# Point defects in crystals that contain oxygen and their maximum gap near the Fermi level and defect formation energy

Calculations with PBE, run in VASP 6.6.1, provide the maximum gap near the Fermi level and defect formation energy of the 16 point defects in crystals that contain oxygen listed below.

| crystal | crystal structure | defect | max. gap near the Fermi level (eV) | defect formation energy (eV) |
|---|---|---|---|---|
| SrLi2Nb2O7 | Cmcm | Nb vacancy, cell of 23 atoms | 0.69 | 16.588 |
| ZrSiO4 | I4_1/a | Zr vacancy, cell of 23 atoms | 3.58 | 16.343 |
| Zr3HfO8 | I-42m | Zr vacancy (site 1 of 2), cell of 23 atoms | 3.69 | 16.027 |
| Al3InO6 | R3 | O vacancy (3-fold site), cell of 39 atoms | 1.91 | 6.064 |
| Ti2SnPb3O9 | Cmm2 | Pb vacancy (site 1 of 2), cell of 29 atoms | 1.64 | 3.993 |
| ZrHfGe2O8 | I-4 | O vacancy (site 2 of 2), cell of 23 atoms | 2.63 | 3.823 |
| Zn4SiGeO8 | I-4 | O interstitial, cell of 43 atoms | 1.83 | 1.954 |
| MgO | R-3m | O vacancy, −2.4% biaxial strain in the (111) plane, cell of 31 atoms | 3.27 | 1.333 |
| NiO | R-3m | O vacancy, cell of 27 atoms | 0.51 | 1.122 |
| GaInO3 | R-3 | In-on-Ga antisite, cell of 40 atoms | 1.48 | 0.905 |
| ZnHgO2 | P3m1 | O vacancy (1-fold site), cell of 35 atoms | 0.44 | 0.223 |
| ScInSi2O7 | C2 | Li interstitial, cell of 34 atoms | 2.70 | 0.030 |
| TiVP4O14 | P1 | V-on-P antisite (site 2 of 4), cell of 40 atoms | 1.53 | −0.147 |
| NaLiTaNbO6 | R3 | Li interstitial, cell of 41 atoms | 2.81 | −0.464 |
| Mg2ZnO3 | P-3m1 | Mg-on-Zn antisite, +1.2% biaxial strain in the (0001) plane, cell of 24 atoms | 3.18 | −2.931 |
| Sc2AlGaO6 | R3 | Sc-on-Ga antisite, cell of 40 atoms | 4.35 | −4.152 |

Among the crystals in the table, the Sc-on-Ga antisite in Sc2AlGaO6 has the largest maximum gap near the Fermi level, at 4.35 eV, while the O vacancy in ZnHgO2 has the smallest, at 0.44 eV. Within this set, the maximum gap near the Fermi level does not follow the defect formation energy in any recognizable way. With defect formation energies of 16.588 eV and 16.343 eV, the Nb vacancy in SrLi2Nb2O7 and the Zr vacancy in ZrSiO4 are almost alike in this respect, whereas their maximum gaps near the Fermi level, 0.69 eV and 3.58 eV, are clearly apart. Those 3 crystals in the table that contain zirconium average 3.30 eV in maximum gap near the Fermi level, while the others average 2.03 eV. Each defect is taken to be neutral, and its energy is for atoms exchanged with the pure elements.